### Calculated mean nearest-neighbour distance, band gap and minimum optical phonon frequency for crystals that contain barium

For 16 crystals that contain barium, mean nearest-neighbour distance, band gap and minimum optical phonon frequency were calculated with PW91 in SIESTA. The table sums up what came out. Keep in mind that the mean atomic mass is taken from the formula rather than calculated.

```
crystal            structure  mean nearest-neighbour distance (Å)  band gap (eV)  mean atomic mass (u)  min. optical phonon at Γ (cm⁻¹)
BaZr2SnO6               Pmm2                               2.1803          2.967                  53.4                               59
BaSnO3      cubic perovskite                               2.2787          0.000                  60.8                              121
Ba2SrHf3O9            P4/mmm                               2.2561          3.539                  69.4                               47
BaTiO3                  P4mm                               2.0985          1.755                  46.6                             −135
Ba2ZrSnO6              Fm-3m                               2.2772          3.403                  58.1                              103
BaTiO3      cubic perovskite                               2.1761          1.715                  46.6                             −226
Ba2LaTi3O8            P4/mmm                               2.1499          0.000                  48.9                               78
KBaI3                 P4/mbm                               3.4972          3.478                 111.4                              −37
BaZrO3      cubic perovskite                               2.2929          3.046                  55.3                               99
BaCaTi2O6               P4mm                               2.0450          1.911                  36.9                               78
BaSbBr                  Fdd2                               3.1646          0.000                 113.0                               29
BaAl2            cubic Laves                               3.1906          0.000                  63.8                               98
Ba2SnPbO6             P4/mmm                               2.2954          0.000                  69.7                               59
BaSb2O6                P-31m                               2.1340          2.468                  53.0                               89
BaSi2              CdI2 type                               2.7551          0.000                  64.5                              138
Ba2TiTaO6             P4/mmm                               2.1880          0.000                  59.9                              100
```

The mean nearest-neighbour distance is largest for KBaI3, at 3.4972 Å, and smallest for BaCaTi2O6, at 2.0450 Å. Sorting by mean atomic mass mostly sorts by mean nearest-neighbour distance as well: crystals with a higher mean atomic mass generally show a larger mean nearest-neighbour distance. Ba2SrHf3O9 and BaZrO3 are a case where it does not hold. Ba2SrHf3O9 has 69.4 u for mean atomic mass and BaZrO3 has 55.3 u, yet the mean nearest-neighbour distance of Ba2SrHf3O9 is smaller, at 2.2561 Å against 2.2929 Å. Negative values in the phonon table are imaginary frequencies, written with a minus sign. Where one appears, the structure is not stable in this form.